# Calculated minimum direct gaps for crystals that contain gallium

Calculations with SCAN in VASP gave the minimum direct gaps of the 7 crystals that contain gallium listed here. These calculations started from structures that had already been relaxed with PBE. The column for mean atomic mass was derived from the chemical formula, not calculated.

```
crystal    structure  mean atomic mass (u)  minimum direct gap (eV)
ScGaBi2O6         R3                  62.9                    3.438
AlGaIn3N5        R3m                  51.1                    0.329
Al2GaInP4         Cm                  45.3                    1.915
Zn3GaInO6        R3m                  43.3                    1.314
Ga3InO6           R3                  42.0                    2.514
ScGa3O6           R3                  35.0                    3.716
Sc7GaN8         P2/m                  31.0                    0.630
```

ScGa3O6 had the largest minimum direct gap in the table (3.716 eV), and AlGaIn3N5 had the smallest minimum direct gap (0.329 eV). In these results, mean atomic mass and minimum direct gap did not appear to be related in any clear way. The 4 crystals that contain oxygen had a mean minimum direct gap of 2.745 eV, the others one of 0.958 eV. It was not shown by calculations of this kind that all of these crystals can be made, and some exist only on paper.